Below are the Young's modulus, density and bulk modulus of 8 crystals that contain tellurium. They were calculated with SevenNet, using SevenNet-0.

```
crystal        structure  Young's modulus (GPa)  density (g/cm³)  bulk modulus (GPa)
AlGaTeSeS             Cc                   31.9            3.890               19.42
MgGa2Te2Se2           C2                   30.6            4.676               27.05
Ca3MgTe8             R-3                   10.4            4.661               33.41
Sc2GeTe4            Cmme                   53.6            5.376               39.83
Ga2CuAgTe2Se2         C2                   33.4            5.566               45.28
ZnTe              P6_422                   38.4            6.005               46.58
Hg2TeSe           P4/mmm                   29.3            9.362               52.85
Ge4Te3Se           Pm-3m                   91.0            5.967               61.55
```

Of all entries, the bulk modulus of Ge4Te3Se was highest (61.55 GPa), and that of AlGaTeSeS was lowest (19.42 GPa). As a tendency, the density was higher for crystals with a higher bulk modulus.

One exception was Ca3MgTe8: its bulk modulus was higher than that of MgGa2Te2Se2 (33.41 GPa against 27.05 GPa), yet its density was lower (4.661 g/cm³ against 4.676 g/cm³). The 3 crystals that contain gallium had a mean bulk modulus of 30.58 GPa, the others one of 46.84 GPa.